The entries in the table are the mean nearest-neighbour distance and density of 7 crystals that contain nickel, computed with MACE-MPA-0 in MACE.

| crystal | mean nearest-neighbour distance (Å) | density (g/cm³) |
|---|---|---|
| HfNiPb5 (P4/mmm) | 2.99 | 11.6 |
| MnFeNi3Pd3 (Amm2) | 2.59 | 9.5 |
| Cd3Ni (Cu3Au type) | 2.96 | 8.9 |
| Ni2SbAs (P-6m2) | 2.50 | 8.1 |
| Ni6PdIrSi8 (Pm) | 2.31 | 7.1 |
| La2TiNiO6 (Fm-3m) | 2.11 | 6.5 |
| TiNi (P4/nmm) | 2.50 | 6.5 |

The mean nearest-neighbour distance ranges from 2.11 Å for La2TiNiO6 to 2.99 Å for HfNiPb5. The density and the mean nearest-neighbour distance go roughly hand in hand: a higher density usually comes with a larger mean nearest-neighbour distance. Ni6PdIrSi8 and TiNi show that the rule can fail. The density is higher for Ni6PdIrSi8 (7.1 g/cm³) than for TiNi (6.5 g/cm³), whereas the mean nearest-neighbour distance is smaller for Ni6PdIrSi8 (2.31 Å) than for TiNi (2.50 Å).